Crystals of space group P2 that contain chlorine and their shear modulus and lattice parameter b

So what's in the table: 9 crystals of space group P2 that contain chlorine, with shear modulus and lattice parameter b for each, worked out using PET-OMat-S+D3(BJ) in UPET 0.3.1.

| crystal | shear modulus (GPa) | b (Å) |
|---|---|---|
| HfVCl8 | 5 | 7.2392 |
| ScTaCl8 | 6 | 7.2868 |
| HfTiCl8 | 6 | 7.3258 |
| HfSnCl8 | 6 | 7.4046 |
| ZrHfCl8 | 6 | 7.4104 |
| YTaCl8 | 5 | 7.4302 |
| TaBiCl8 | 4 | 7.5976 |
| TaGaCl8 | 4 | 8.1751 |
| TaAlCl8 | 4 | 8.1851 |

Crystals with a larger lattice parameter b mostly have a lower shear modulus. It doesn't hold for HfSnCl8 compared with HfVCl8. Its lattice parameter b is larger (7.4046 Å against 7.2392 Å), yet its shear modulus, at 6 GPa, is higher than that of HfVCl8, at 5 GPa. The largest lattice parameter b in the table belongs to TaAlCl8, at 8.1851 Å, and the smallest to HfVCl8, at 7.2392 Å. Of the crystals listed, 5 contain tantalum. Their lattice parameter b averages 7.7350 Å, against 7.3450 Å for the remaining ones.